Poisson's ratio, longitudinal speed of sound and Young's modulus in a set of crystals that contain lead

Below are 12 crystals that contain lead. Their Poisson's ratio, longitudinal speed of sound and Young's modulus come from PET-OMat-S calculations carried out in UPET 0.3.1.

```json
[
  {"crystal": "ZrTiPb2O6", "structure": "P4/mmm", "Poisson's ratio": 0.2811, "longitudinal speed of sound (km/s)": 5.85, "Young's modulus (GPa)": 211.8},
  {"crystal": "SrNiWPbO6", "structure": "F-43m", "Poisson's ratio": 0.3002, "longitudinal speed of sound (km/s)": 5.25, "Young's modulus (GPa)": 166.0},
  {"crystal": "PbO2", "structure": "Pbcn", "Poisson's ratio": 0.3307, "longitudinal speed of sound (km/s)": 4.10, "Young's modulus (GPa)": 104.1},
  {"crystal": "Zr10Pb7", "structure": "P-31m", "Poisson's ratio": 0.2750, "longitudinal speed of sound (km/s)": 4.10, "Young's modulus (GPa)": 128.4},
  {"crystal": "MgPb2S3", "structure": "P-3m1", "Poisson's ratio": 0.2799, "longitudinal speed of sound (km/s)": 3.95, "Young's modulus (GPa)": 75.6},
  {"crystal": "CdSnPbCl6", "structure": "P312", "Poisson's ratio": 0.3657, "longitudinal speed of sound (km/s)": 3.37, "Young's modulus (GPa)": 26.7},
  {"crystal": "SnPb3Te2S2", "structure": "P4/mmm", "Poisson's ratio": 0.2974, "longitudinal speed of sound (km/s)": 3.29, "Young's modulus (GPa)": 57.5},
  {"crystal": "EuPbTe2", "structure": "R-3m", "Poisson's ratio": 0.2750, "longitudinal speed of sound (km/s)": 2.96, "Young's modulus (GPa)": 49.3},
  {"crystal": "CdPb2Te2Se", "structure": "I4/mmm", "Poisson's ratio": 0.2633, "longitudinal speed of sound (km/s)": 2.85, "Young's modulus (GPa)": 48.6},
  {"crystal": "Pb4Se3S5", "structure": "Cm", "Poisson's ratio": 0.2842, "longitudinal speed of sound (km/s)": 2.72, "Young's modulus (GPa)": 34.4},
  {"crystal": "LaPbBi2", "structure": "P4/mmm", "Poisson's ratio": 0.3500, "longitudinal speed of sound (km/s)": 2.67, "Young's modulus (GPa)": 44.7},
  {"crystal": "Cs2SnPbI6", "structure": "Pmn2_1", "Poisson's ratio": 0.2937, "longitudinal speed of sound (km/s)": 1.80, "Young's modulus (GPa)": 11.5}
]
```

Crystals with a higher Young's modulus mostly have a higher longitudinal speed of sound as well. The tendency does not hold for CdPb2Te2Se and CdSnPbCl6. Although CdPb2Te2Se has the higher Young's modulus, 48.6 GPa compared with 26.7 GPa, its longitudinal speed of sound of 2.85 km/s is lower than the 3.37 km/s of CdSnPbCl6. Of the crystals listed, 3 contain oxygen. Their mean Young's modulus is 160.6 GPa, compared with 53.0 GPa for the others.